# C-axis lattice thermal conductivity at 300 K and mean nearest-neighbour distance of crystals of space group P3m1 that contain tellurium

The table below lists the c-axis lattice thermal conductivity at 300 K and mean nearest-neighbour distance of 6 crystals of space group P3m1 that contain tellurium, calculated with r2SCAN in the unnamed plane-wave code.

| crystal | c-axis lattice thermal conductivity at 300 K (W/(m K)) | mean nearest-neighbour distance (Å) |
|---|---|---|
| ZnCd3Te2Se2 | 4.6 | 2.650 |
| Cd3HgTe2Se2 | 1.2 | 2.721 |
| Cd3Te2S | 3.8 | 2.690 |
| MgCd3Te2Se2 | 4.2 | 2.708 |
| MgHgTe2 | 1.6 | 2.815 |
| Cd2HgTe3 | 1.6 | 2.840 |

The highest c-axis lattice thermal conductivity at 300 K in the table belongs to ZnCd3Te2Se2 (4.6 W/(m K)), whereas the lowest c-axis lattice thermal conductivity at 300 K is found for Cd3HgTe2Se2 (1.2 W/(m K)). The mean nearest-neighbour distance and the c-axis lattice thermal conductivity at 300 K show a broad tendency to run in opposite directions. Crystals with a larger mean nearest-neighbour distance mostly have a lower c-axis lattice thermal conductivity at 300 K. A counterexample is provided by Cd2HgTe3 and Cd3HgTe2Se2. The former has the larger mean nearest-neighbour distance, 2.840 Å as opposed to 2.721 Å, but the higher c-axis lattice thermal conductivity at 300 K, 1.6 W/(m K) as opposed to 1.2 W/(m K). Taken as a group, the 3 crystals that contain mercury have a mean c-axis lattice thermal conductivity at 300 K of 1.5 W/(m K), against 4.2 W/(m K) for the rest of the table.